For 14 films with (010) faces that contain silicon, the surface energy, density of states near the Fermi level and mean nearest-neighbour distance were calculated with PBEsol using VASP 6.6.1, and the results are collected below.

| crystal | crystal structure | film | surface energy (J/m²) | DOS within 0.2 eV of the Fermi level (states/eV per atom) | mean nearest-neighbour distance (Å) |
|---|---|---|---|---|---|
| TaWSi(010) | Ima2 | 12.0 Å | 3.2 | 0.735 | 2.5335 |
| NbW2MoSi8(010) | Cmmm | 4.0 Å | 2.5 | 1.077 | 2.4862 |
| NbWSi4(010) | P2_1/m | 4.6 Å | 2.3 | 0.789 | 2.5376 |
| ZrTiSi4(010) | Amm2 | 5.4 Å | 2.2 | 0.800 | 2.5085 |
| CoNiSiGe(010) | Pmc2_1 | 17.5 Å | 2.2 | 0.359 | 2.2710 |
| ZrWSi2(010) | Pmc2_1 | 10.0 Å | 2.2 | 0.691 | 2.5063 |
| HfTiSi4(010) | Amm2 | 7.2 Å | 2.2 | 0.656 | 2.4859 |
| HfTiSi2(010) | P2_1/m | 9.2 Å | 2.1 | 0.477 | 2.4903 |
| NiSi(010) | Pmmn | 13.1 Å | 1.9 | 0.317 | 2.3130 |
| NiPdSi2(010) | Pmn2_1 | 10.7 Å | 1.9 | 0.338 | 2.3293 |
| PtSi(010) | Pnma | 10.8 Å | 1.7 | 0.321 | 2.3815 |
| TiIrSi2(010) | P2_1/m | 6.0 Å | 1.7 | 0.700 | 2.4077 |
| PdPtSi(010) | C2/m | 5.9 Å | 1.6 | 0.341 | 2.4045 |
| TiSi(010) | Cmmm | 12.4 Å | 1.4 | 0.676 | 2.6181 |

The highest density of states near the Fermi level in the table belongs to NbW2MoSi8(010) (1.077 states/eV per atom), the lowest density of states near the Fermi level to NiSi(010) (0.317 states/eV per atom). Crystals with a higher density of states near the Fermi level tend to have a larger mean nearest-neighbour distance as well. Exceptions exist. One is NbW2MoSi8(010), whose density of states near the Fermi level of 1.077 states/eV per atom is higher than the 0.676 states/eV per atom of TiSi(010), while its mean nearest-neighbour distance of 2.4862 Å is smaller than the 2.6181 Å of TiSi(010). The comparison of CoNiSiGe(010) with PtSi(010) also runs against the tendency. CoNiSiGe(010) has a higher density of states near the Fermi level, 0.359 states/eV per atom compared with 0.321 states/eV per atom, while its mean nearest-neighbour distance, 2.2710 Å, is smaller than that of PtSi(010), 2.3815 Å. The mean density of states near the Fermi level is 0.823 states/eV per atom among the 4 crystals that contain tungsten and 0.498 states/eV per atom among the rest.